## Computed Poisson's ratio, mean nearest-neighbour distance, elastic constant C12 and maximum zone-centre phonon frequency without LO shift of selected crystals that contain zinc

The Poisson's ratio, mean nearest-neighbour distance, elastic constant C12 and maximum zone-centre phonon frequency without LO shift of 12 crystals that contain zinc are given in the table below. None of these values is measured: each was calculated with PET-OMat-S in UPET.

| crystal | Poisson's ratio | mean nearest-neighbour distance (Å) | C12 (GPa) | max. phonon at Γ, no LO shift (cm⁻¹) |
|---|---|---|---|---|
| ZnPb2Te2Se (I4/mmm) | 0.2372 | 2.7189 | 26.6 | 210 |
| LiLa2ZnIn2 (P-6m2) | 0.3250 | 3.0225 | 29.0 | 353 |
| Zn3Te2S (P3m1) | 0.2866 | 2.5166 | 32.6 | 284 |
| MgZnTeSe (R3m) | 0.3115 | 2.5651 | 32.6 | 257 |
| Zn3In2 (R-3m) | 0.3558 | 2.7334 | 36.3 | 188 |
| ZnCuAgSiTe4 (I-4) | 0.3137 | 2.6235 | 37.8 | 327 |
| ZnCd5Se3S3 (P3m1) | 0.3498 | 2.5570 | 39.5 | 297 |
| Zn4Hg2SeS5 (P3m1) | 0.3295 | 2.4148 | 42.8 | 322 |
| Zn2NiHg (P4/mmm) | 0.4065 | 2.6025 | 56.4 | 206 |
| MnZnS2 (P-3m1) | 0.4080 | 2.5765 | 65.5 | 271 |
| ZrZn3 (Cu3Au type) | 0.3207 | 2.8786 | 82.2 | 210 |
| ZnAgPt2 (P4/mmm) | 0.3655 | 2.7132 | 90.8 | 206 |

Crystals whose elastic constant C12 is higher mostly turn out to have a higher Poisson's ratio as well. ZrZn3 goes against this. Its elastic constant C12 is higher than that of Zn3In2 (82.2 GPa against 36.3 GPa), yet its Poisson's ratio is lower (0.3207 against 0.3558).